### Lattice parameter a and density in crystals of space group P6_222 that contain silicon

Listed below are 8 crystals of space group P6_222 that contain silicon with their lattice parameter a and density, as computed with PET-OMat-S in UPET 0.3.1.

```
crystal	a (Å)	density (g/cm³)
CrSi2	4.41	5.0
VSi2	4.58	4.6
WSi2	4.62	9.8
MoSi2	4.63	6.2
TaVSi4	4.70	6.9
TaSi2	4.81	8.9
NbSi2	4.82	5.6
SiO2	5.10	2.4
```

In this table the lattice parameter a and the density show no clear relation.